**Log entry, crystals of three elements: density and volume per atom**

For this entry we calculated the density and volume per atom of 16 crystals of three elements, using rev-vdW-DF2 as implemented in CP2K. Keep in mind that the mean atomic mass is fixed by the formula and is not an output of the calculations.

| crystal | structure | density (g/cm³) | mean atomic mass (u) | volume per atom (Å³) |
|---|---|---|---|---|
| SrTiO3 | I4/mcm | 5.035 | 36.7 | 12.1 |
| HfSiO4 | Cmmm | 7.365 | 45.1 | 10.2 |
| WMoO6 | Imma | 5.526 | 47.0 | 14.1 |
| GeSnC2 | P3m1 | 6.290 | 53.8 | 14.2 |
| LaYAl4 | F-43m | 4.321 | 56.0 | 21.5 |
| ZnAl2Se4 | I-4 | 4.254 | 62.2 | 24.3 |
| In2PN | R-3m | 6.643 | 68.7 | 17.2 |
| Hf3TiS8 | P-3m1 | 5.595 | 70.0 | 20.8 |
| BaAsF | Cmcm | 5.295 | 77.1 | 24.2 |
| Sr2AlPd2 | Fdd2 | 5.597 | 83.0 | 24.6 |
| ZrWS2 | Pmm2 | 8.798 | 84.8 | 16.0 |
| Sn2SeS | Pmc2_1 | 5.280 | 87.1 | 27.4 |
| HfSeS | Cm | 6.869 | 96.5 | 23.3 |
| WMoSe4 | Pm | 7.701 | 99.3 | 21.4 |
| Hf2P3I3 | Pm | 5.687 | 103.8 | 30.3 |
| PtTeS | P-6m2 | 8.887 | 118.2 | 22.1 |

The largest volume per atom belongs to Hf2P3I3, with 30.3 Å³, and the smallest volume per atom to HfSiO4, with 10.2 Å³. Where the volume per atom is larger, the mean atomic mass is usually higher too.

Take ZnAl2Se4 (volume per atom 24.3 Å³, mean atomic mass 62.2 u) and ZrWS2 (volume per atom 16.0 Å³, mean atomic mass 84.8 u). The first has the larger volume per atom, but its mean atomic mass is lower, which goes against the trend. Averaged over the 3 crystals that contain oxygen, the volume per atom is 12.1 Å³, compared with 22.1 Å³ for the remaining ones. LaYAl4 and WMoSe4 have nearly the same volume per atom, 21.5 Å³ and 21.4 Å³, but clearly different values of the mean atomic mass, 56.0 u and 99.3 u.